# Calculated values of maximum atomic spin moment and work function for films that contain chromium

The table below gives the maximum atomic spin moment and work function for 17 films that contain chromium. All values were obtained from PBE calculations carried out in CP2K 2026.2. The crystal structures used in these calculations had been relaxed beforehand with PBEsol.

```
crystal         crystal structure                   film  max. spin moment of an atom (μB)  work function (eV)
Cr2AlAs(100)                 P2_1                  4.7 Å                              0.00               4.158
Nb2CrFe(110)               P4/mmm                  8.6 Å                              1.93               4.351
TiCrN2(110)                P4/mmm                  4.2 Å                              2.25               3.150
CrO2(100)                       –  9 Å, O at the surface                              2.47               6.108
TaCrO4(010)                  Cmmm                  9.8 Å                              3.03               5.430
CrCuS2(11-20)                 R3m                  6.9 Å                              3.36               4.672
LiCrPBr(11-20)               P3m1                  3.5 Å                              3.48               4.823
CrSb(10-10)             NiAs type                 10.3 Å                              3.55               4.788
Cr3S4(001)                   C2/m                 10.4 Å                              3.57               4.834
NaCrSe2(11-20)               R-3m                  5.6 Å                              3.66               4.029
CrPtSb2(10-10)              P-3m1                 10.7 Å                              3.76               4.611
TiCrSb2(11-20)              P-3m1                  6.1 Å                              3.80               4.183
Cr3Te4(110)                  C2/m                 11.2 Å                              3.92               4.653
CrSe(11-20)             NiAs type                  5.5 Å                              4.03               4.124
CrSb2(001)                   Pnnm                  7.8 Å                              4.10               4.154
CrCdTe2(010)                  R3m                  8.9 Å                              4.18               4.591
CrTe(11-20)             NiAs type                  4.0 Å                              4.37               4.230
```

No systematic correlation between the maximum atomic spin moment and the work function is apparent in these data. The work function ranges from 3.150 eV for TiCrN2(110) to 6.108 eV for CrO2(100).